Calculated ionisation energy, surface energy and electron affinity of films that contain oxygen

Table entries give the ionisation energy, surface energy and electron affinity for 10 films that contain oxygen. These values come from PBEsol calculations carried out in GPAW.

| crystal | crystal structure | film | ionisation energy (eV) | surface energy (J/m²) | electron affinity (eV) |
|---|---|---|---|---|---|
| SnSiO4(010) | Cmmm | 16.1 Å | 7.2 | 1.291 | 5.67 |
| AlHO2(010) | Pnma | 7.1 Å | 6.6 | 1.849 | 2.64 |
| SrZrO3(001) | Pnma | 5.8 Å | 5.4 | 1.138 | 1.98 |
| YCuSO(11-20) | R3m | 9.5 Å | 4.2 | 0.975 | 2.55 |
| BaSr2O3(10-10) | P-3m1 | 12.8 Å | 2.6 | 1.306 | 1.99 |
| Zn2Te3O8(001) | C2/c | 5.8 Å | 5.9 | 0.409 | 2.55 |
| In2Si2O7(110) | C2/m | 10.4 Å | 7.3 | 0.915 | 5.05 |
| NaGeNO(100) | Pca2_1 | 8.4 Å | 5.5 | 1.085 | 3.28 |
| La2O3(10-11) | P-3m1 | 8.9 Å | 2.4 | 1.154 | 1.01 |
| Bi2SeO2(100) | I4/mmm | 3.9 Å | 5.0 | 0.429 | 3.50 |

The ionisation energy ranges from 2.4 eV for La2O3(10-11) to 7.3 eV for In2Si2O7(110). The table shows a tendency for the ionisation energy to grow as the electron affinity grows. Bi2SeO2(100) and Zn2Te3O8(001) run against this tendency. Bi2SeO2(100) has the larger electron affinity (3.50 eV against 2.55 eV), yet its ionisation energy is lower (5.0 eV against 5.9 eV). With electron affinities of 1.98 eV and 1.99 eV, SrZrO3(001) and BaSr2O3(10-10) are close in electron affinity. In ionisation energy they are far apart, at 5.4 eV and 2.6 eV.